Table of lattice parameter a and band gap for crystals of space group R3c that contain sulfur

For 8 crystals of space group R3c that contain sulfur, the table reports the lattice parameter a and band gap as calculated with PBE in GPAW 26.7.0.

\begin{tabular}{lrr}
\hline
crystal & a (Å) & band gap (eV) \\
\hline
ZnSiS3 & 6.08 & 0.36 \\
AlGaS3 & 6.15 & 1.39 \\
ZnGeS3 & 6.22 & 0.00 \\
AgOsS3 & 6.29 & 0.00 \\
LiNbS3 & 6.32 & 0.83 \\
AlInS3 & 6.37 & 1.39 \\
ScGaS3 & 6.39 & 1.46 \\
ZnSnS3 & 6.42 & 0.32 \\
\hline
\end{tabular}

Of all entries, ZnSnS3 has the largest lattice parameter a (6.42 Å) and ZnSiS3 the smallest lattice parameter a (6.08 Å). The lattice parameter a and the band gap show no clear relation in this table.